# Crystals of space group R-3m that contain copper: calculated mean nearest-neighbour distance and density

Using UPET at the PET-MAD-S 1.6 level, we calculated the mean nearest-neighbour distance and density of 9 crystals of space group R-3m that contain copper. The results are tabulated below. The mean atomic mass column is taken from the formula rather than from the calculations.

| crystal | mean nearest-neighbour distance (Å) | density (g/cm³) | mean atomic mass (u) |
|---|---|---|---|
| ScCuTe2 | 2.879 | 6.2 | 90.9 |
| CuPd | 2.629 | 10.6 | 85.0 |
| CoCuSi4 | 2.316 | 4.8 | 39.1 |
| MnCu | 2.437 | 8.9 | 59.2 |
| NaCu4Sb2 | 2.645 | 6.6 | 74.4 |
| AlCuO2 | 1.869 | 5.1 | 30.6 |
| InCuO2 | 1.919 | 6.4 | 52.6 |
| GaCuO2 | 1.887 | 6.3 | 41.3 |
| CuScO2 | 1.896 | 4.6 | 35.1 |

As a rule, though not in every case, the mean atomic mass is higher where the mean nearest-neighbour distance is larger. Compare CoCuSi4 with InCuO2: the former has the larger mean nearest-neighbour distance, at 2.316 Å against 1.919 Å, but its mean atomic mass of 39.1 u is lower than the 52.6 u of InCuO2. The mean nearest-neighbour distance ranges from 1.869 Å for AlCuO2 to 2.879 Å for ScCuTe2.